### Computed density and bulk modulus for a set of crystals of space group Pmm2

The table below lists the density and bulk modulus of 7 crystals of space group Pmm2, all calculated with SevenNet-0 in SevenNet 0.13.0.

| crystal | density (g/cm³) | bulk modulus (GPa) |
|---|---|---|
| GaIn3As4 | 5.27 | 44.64 |
| Ni3Ag3Sn2 | 9.49 | 98.13 |
| Ni3Cu3Sn2 | 9.28 | 141.26 |
| ZrHfMo2N4 | 9.68 | 300.86 |
| ZnBeHg2Te4 | 6.62 | 39.68 |
| MnCoNiPd | 9.18 | 98.13 |
| AgAuPt2 | 17.30 | 173.42 |

- The density is highest for AgAuPt2 (17.30 g/cm³) and lowest for GaIn3As4 (5.27 g/cm³).
- The density and the bulk modulus broadly go together: where the density is higher, the bulk modulus is usually higher as well.
- Compare Ni3Ag3Sn2 with Ni3Cu3Sn2. Although Ni3Ag3Sn2 has the higher density (9.49 g/cm³ versus 9.28 g/cm³), its bulk modulus of 98.13 GPa is lower than that of Ni3Cu3Sn2, which is 141.26 GPa.